Computed mean nearest-neighbour distance and bulk modulus for a set of crystals that contain lutetium

Using MACE 0.3.16 at the MACE-MPA-0 level, the mean nearest-neighbour distance and bulk modulus were computed for 13 crystals that contain lutetium, and the table below reports them. Calculations of this kind do not show whether all of these crystals can be made, and some of them exist only on paper.

```
crystal,mean nearest-neighbour distance (Å),bulk modulus (GPa)
LuYNb2O8 (P1),2.0406,156.3
LuGa3O6 (Cm),1.9064,133.5
LuNiPtSi2 (I4mm),2.4591,149.4
LuTaN2 (P6_3/mmc),2.2469,320.1
LuB3O6 (C2),1.4582,87.7
LuSc3S4 (Pm-3m),2.6315,102.6
Lu2CoRhC2 (Pmmm),2.0409,142.0
LuScAl2O6 (Fm-3m),1.9742,207.8
La6LuYO12 (R-3),2.3108,110.0
LuV2BiO8 (I-4),1.8624,139.9
ThLuAl6 (P-6m2),2.8387,85.3
Lu2Si3O9 (P6_3/mcm),1.7248,136.8
Lu5YAl2N2 (I4/mmm),2.5170,94.0
```

Of the crystals in the table, LuTaN2 has the highest bulk modulus, at 320.1 GPa, and ThLuAl6 the lowest bulk modulus, at 85.3 GPa. The values for mean nearest-neighbour distance and bulk modulus appear unrelated in this table.